**Data set: crystals with the half-Heusler structure that contain antimony and their minimum optical phonon frequency, maximum zone-centre phonon frequency without LO shift and band gap**

We consider 8 crystals with the half-Heusler structure that contain antimony. For each of them, minimum optical phonon frequency, maximum zone-centre phonon frequency without LO shift and band gap were calculated with PBEsol, using SIESTA 5.4.2.

```
crystal  min. optical phonon at Γ (cm⁻¹)  max. phonon at Γ, no LO shift (cm⁻¹)  band gap (eV)
TaFeSb                            184.68                                 281.9           0.84
TaRuSb                            164.79                                 240.4           0.62
NbFeSb                            212.49                                 270.2           0.50
VFeSb                             221.50                                 287.6           0.31
MgHgSb                            105.17                                 150.7           0.00
ZnAgSb                            107.50                                 159.0           0.00
MgInSb                            103.94                                 159.5           0.00
ZrRuSb                            163.08                                 185.7           0.00
```

- Look at VFeSb 0.31 eV, NbFeSb 0.50 eV, TaFeSb 0.84 eV. The crystals differ only in one element, which descends its group. The band gap increases throughout.
- Next we compare the band gap with the maximum zone-centre phonon frequency without LO shift. Crystals with a larger band gap mostly have a higher maximum zone-centre phonon frequency without LO shift as well.
- An exception to the trend: TaRuSb has a larger band gap than VFeSb (0.62 eV against 0.31 eV), but a lower maximum zone-centre phonon frequency without LO shift (240.4 cm⁻¹ against 287.6 cm⁻¹).